### Table of band gap and density for crystals that contain silicon

The table below lists the band gap and density of 6 crystals that contain silicon. All values were calculated with PW91 in GPAW.

| crystal | structure | band gap (eV) | density (g/cm³) |
|---|---|---|---|
| Ni7Si4 | P-6m2 | 0.000 | 6.79 |
| SiGeO4 | I-4 | 4.538 | 2.87 |
| Si2CO6 | C222 | 5.875 | 2.55 |
| RuSi2 | fluorite | 0.000 | 5.66 |
| CoNiRuSi6 | P3m1 | 0.000 | 5.15 |
| SiGe | wurtzite | 0.372 | 3.80 |

The band gap and the density tend to move in opposite directions here: a larger band gap usually comes with a lower density.